This table covers 16 crystals that contain oxygen and gives maximum atomic spin moment and formation energy for each. The values come from PBE+U calculations run in VASP 6.6.1.

| crystal | structure | max. spin moment of an atom (μB) | formation energy (eV/atom) |
|---|---|---|---|
| Sr2AlFeO5 | Ima2 | 4.22 | -2.90 |
| KMnSi2O6 | C2/c | 3.92 | -2.75 |
| Sr4V3RuO12 | Im-3m | 1.13 | -2.75 |
| LiMnPO4 | Pnma | 4.65 | -2.64 |
| Na3YV2O8 | P-3m1 | 0.00 | -2.64 |
| Ca4MnAuO6 | Cmcm | 4.20 | -2.46 |
| VGa3O6 | R3 | 1.89 | -2.29 |
| Ba3Ni2MoO9 | P6_3/mmc | 1.58 | -2.25 |
| CaMn2SnO6 | Amm2 | 3.76 | -2.10 |
| CrCdBO4 | Ccc2 | 2.92 | -2.08 |
| LiV2CuO4 | Imma | 2.38 | -1.99 |
| SrCo2As2O8 | P-1 | 2.72 | -1.97 |
| BaNiBiO4 | Pnma | 2.01 | -1.78 |
| MgMnCd3O6 | R-3c | 3.12 | -1.74 |
| Cd4Fe6O13 | Fmm2 | 4.21 | -1.52 |
| MnCoCuO4 | Cmcm | 3.69 | -1.33 |

The largest maximum atomic spin moment belongs to LiMnPO4 (4.65 μB), and the smallest maximum atomic spin moment to Na3YV2O8 (0.00 μB). Across these rows, maximum atomic spin moment and formation energy vary without a clear pattern.

Not every crystal here is known to be makeable. Calculations of this kind cannot tell, and some exist only on paper.